The following table holds the work function and density of states near the Fermi level of 11 films with (0001) faces that contain oxygen. All values come from calculations with PBEsol in Quantum ESPRESSO.

| crystal | crystal structure | film | work function (eV) | DOS within 0.2 eV of the Fermi level (states/eV per atom) |
|---|---|---|---|---|
| Sc2Se2O(0001) | – | 7 Å, Se at the surface | 4.8 | 0.65 |
| Fe2O3(0001) | R-3c | 6.6 Å | 4.0 | 0.76 |
| VAlO3(0001) | R-3 | 4.5 Å | 3.4 | 0.93 |
| Mo2As2O(0001) | R-3m | 12.6 Å | 4.8 | 0.86 |
| V2O3(0001) | R-3c | 4.7 Å | 3.3 | 0.71 |
| VAl3O6(0001) | – | 9 Å, V at the surface | 3.4 | 0.51 |
| Sc2S2O(0001) | – | 7 Å, S at the surface | 5.7 | 0.21 |
| Ti2O3(0001) | R-3c | 4.6 Å | 3.4 | 0.62 |
| InCu3O2(0001) | R-3m | 9.8 Å | 4.6 | 0.06 |
| Zr6CN2O(0001) | – | 10 Å, O at the surface | 4.2 | 0.81 |
| TiCoO3(0001) | R-3 | 18.4 Å | 4.8 | 0.69 |

- Sc2S2O(0001) gives the largest work function, 5.7 eV. At the other end, V2O3(0001) gives 3.3 eV.
- Comparing the density of states near the Fermi level with the work function, we see no consistent pattern.
- The 3 crystals that contain vanadium have a mean work function of 3.4 eV, and the others have one of 4.5 eV.